Minimum direct gap, density, mean nearest-neighbour distance and Young's modulus for crystals that contain selenium

The table below lists 6 crystals that contain selenium with their minimum direct gap, density, mean nearest-neighbour distance and Young's modulus. All values were calculated with PBE+D3(BJ) in GPAW 26.7.0.

```
crystal      structure  minimum direct gap (eV)  density (g/cm³)  mean nearest-neighbour distance (Å)  Young's modulus (GPa)
Ga2TeSe          P-6m2                     0.18              5.3                                2.517                     44
Cu2WSe2S2           P2                     1.41              5.7                                2.298                     46
HfPtSe3S            Cm                     0.96              8.2                                2.513                     56
ZrSeS             P2/m                     0.50              4.9                                2.597                     67
ZnSe       zinc blende                     1.34              5.3                                2.447                     72
WMoSe3S             Cm                     1.27              8.0                                2.468                    105
```

Crystals with a larger mean nearest-neighbour distance tend to have a smaller minimum direct gap, though not in every case. The tendency does not hold for ZrSeS and Ga2TeSe. The mean nearest-neighbour distance of ZrSeS is 2.597 Å and that of Ga2TeSe is 2.517 Å, but the minimum direct gap of ZrSeS (0.50 eV) is larger than that of Ga2TeSe (0.18 eV).

Among these crystals, Cu2WSe2S2 has the largest minimum direct gap (1.41 eV) and Ga2TeSe the smallest (0.18 eV). The mean nearest-neighbour distance of Ga2TeSe (2.517 Å) is very close to that of HfPtSe3S (2.513 Å). Their minimum direct gap, 0.18 eV and 0.96 eV, is clearly different. Some of these crystals exist only on paper, and calculations of this kind do not show whether they can be made.